Take 18 crystals of space group R3m. Their band gaps, as listed below, were obtained from r2SCAN+rVV10 calculations in VASP. All structures had already been relaxed with PBEsol. The values here were calculated on those structures. The mean atomic mass is the exception among the columns. It follows from the formula alone.

```
crystal,mean atomic mass (u),band gap (eV)
Zn4CdS5,53.42,2.127
Ag2IBr,105.64,1.355
Li2Mg2PN,17.91,1.157
Cu2IBr,83.47,1.014
AlInAs2,72.91,0.947
Zn4HgTe5,110.01,0.938
YSc3GaN5,36.35,0.675
GaAlSb2,85.06,0.655
AlIn3As4,83.89,0.528
GaB3SbAs3,56.08,0.239
In4SiPb,115.76,0.000
SrZrPt2Bi2,164.49,0.000
TaSiC2,58.26,0.000
WSi4C5,35.62,0.000
Si4Ge4SnC,53.36,0.000
TaWCN,97.70,0.000
BSbN2,40.15,0.000
Au2IBr,150.19,0.000
```

For these crystals, the mean atomic mass and the band gap show no clear link.